Using PBE+U in VASP, the band gap on the k-point mesh and maximum atomic spin moment were calculated for 10 crystals of four elements, and these values make up the table below. Gaps under 0.1 eV are given as zero. The mean atomic mass in the table is not a result of the calculations, since it follows directly from the chemical formula.

```
crystal,gap on the k-point mesh (eV),mean atomic mass (u),max. spin moment of an atom (μB)
EuGd4Si2Ge (I4/mcm),0.0,113.72,7.07
La4VAgO8 (Cmmm),0.8,60.17,1.82
Rb2NiSn2O6 (C222_1),1.5,51.19,1.78
Cd3FeCoO6 (R-3c),0.7,49.82,4.25
V2MnCu2O8 (P-1),0.5,31.69,4.51
Ca6ScCo3O12 (R32),1.7,29.74,0.00
VZn3B2O8 (Pmc2_1),1.7,28.34,1.07
Mn2FeP2O8 (P2_1/c),3.6,27.36,4.65
MnCrP2O8 (P2_1/m),0.8,24.74,3.91
Li2MnCrF7 (Imma),2.3,23.07,4.67
```

The maximum atomic spin moment ranges from 0.00 μB for Ca6ScCo3O12, which has the smallest maximum atomic spin moment, up to 7.07 μB for EuGd4Si2Ge, which has the largest maximum atomic spin moment. The maximum atomic spin moment does not follow the band gap on the k-point mesh in any obvious pattern across this set of crystals.